### Density and volume per atom of crystals of space group Pmmm

The table below lists the density and volume per atom of 7 crystals of space group Pmmm, all calculated with PET-OMat-S in UPET 0.3.1.

```
crystal	density (g/cm³)	volume per atom (Å³)
HfTi3	7.178	18.63
ZrHfNb2Si4	6.941	16.98
V12AlSn3	6.898	14.96
BaSrZrTiO6	5.549	13.77
BaSrZrMnO6	5.761	13.46
CaFeO2	4.213	12.60
MgAl3B8	3.044	8.71
```

Where the density is higher, the volume per atom tends to be larger too. The trend does not hold for BaSrZrMnO6 and BaSrZrTiO6. The density of BaSrZrMnO6 (5.761 g/cm³) exceeds that of BaSrZrTiO6 (5.549 g/cm³), while the volume per atom of BaSrZrMnO6 (13.46 Å³) is smaller than the 13.77 Å³ of BaSrZrTiO6. To get the density, divide the mean atomic mass by the volume per atom. Mass in u over volume in Å³, times 1.6605, yields g/cm³. Between MgAl3B8, at 3.044 g/cm³, and HfTi3, at 7.178 g/cm³, lie the densities of all the other crystals.

Some of these crystals exist only on paper, and calculations of this kind do not reveal which of them can be made.